# Table of band gaps for crystals that contain zirconium

For 12 crystals that contain zirconium I calculated the band gaps with rSCAN, running the calculations in GPAW. The table lists the results. I took the crystal structures as relaxed with PBEsol and did not relax them again. Note on the mean atomic mass: it is derived from the formula, not from the calculations.

| crystal | structure | mean atomic mass (u) | band gap (eV) |
|---|---|---|---|
| ZrCoBi | half-Heusler | 119.7 | 1.2 |
| ZrHfTeSeS2 | C2 | 90.1 | 1.4 |
| Zr2Hf2TeSe3S4 | P1 | 86.0 | 1.5 |
| ZrZn2In | P4/mmm | 84.2 | 0.0 |
| ZrHfSe2S2 | C2 | 82.0 | 1.9 |
| ZrTi2NbGe4 | Pmmm | 71.3 | 0.0 |
| Zr2Fe4SnC | P4/mmm | 67.1 | 0.0 |
| ZrTiPb2O6 | P4/mmm | 64.9 | 2.6 |
| ZrTiSi2 | Pm | 48.8 | 0.0 |
| BaSrZrTiO6 | Pmm2 | 46.0 | 2.9 |
| ZrTi3Si8 | C222 | 38.3 | 0.0 |
| ZrHfSi2O8 | I-4m2 | 37.8 | 5.4 |

The mean atomic mass and the band gap appear unrelated in this set of crystals. The mean atomic mass hardly differs between ZrTi3Si8 and ZrHfSi2O8, at 38.3 u and 37.8 u, yet the band gap is 0.0 eV for ZrTi3Si8 and 5.4 eV for ZrHfSi2O8. The mean band gap comes to 3.6 eV over the 3 crystals that contain oxygen, and to 0.7 eV over all others.